The table lists the elastic constant C12 and Young's modulus of 9 crystals that contain niobium, calculated with PET-OMat-S in UPET 0.3.1. Unlike the other columns, the mean atomic mass is fixed by the formula alone.

```
crystal	C12 (GPa)	Young's modulus (GPa)	mean atomic mass (u)
NbMoSi2 (R-3m)	102.9	108.79	61.26
NbGaCS (R3m)	66.1	147.11	51.68
ZrTa2Nb2N5 (R3m)	206.8	204.81	70.90
Nb2C (CdI2 type)	116.7	220.78	65.94
TiTa2Nb2N5 (R3m)	164.5	227.99	66.56
HfNbMo2C2 (P3m1)	118.6	235.47	81.22
Ti4NbCrN6 (P-3m1)	156.7	343.52	35.03
Ta3NbC4 (P4/mmm)	254.2	441.16	85.47
Ta2Nb2CrN5 (P-6m2)	169.5	444.23	66.97
```

Of all entries, Ta3NbC4 has the highest elastic constant C12 (254.2 GPa) and NbGaCS the lowest elastic constant C12 (66.1 GPa). There is a tendency for the elastic constant C12 to be higher when the mean atomic mass is higher. The tendency does not hold for NbMoSi2 and Ti4NbCrN6. Although NbMoSi2 has a higher mean atomic mass (61.26 u against 35.03 u), its elastic constant C12 of 102.9 GPa is lower than the 156.7 GPa of Ti4NbCrN6. HfNbMo2C2 is another exception: it has the higher mean atomic mass (81.22 u against 66.56 u for TiTa2Nb2N5), yet its elastic constant C12 is lower (118.6 GPa against 164.5 GPa). For the 4 entries that contain tantalum, the mean elastic constant C12 comes to 198.8 GPa. The other entries average 112.2 GPa.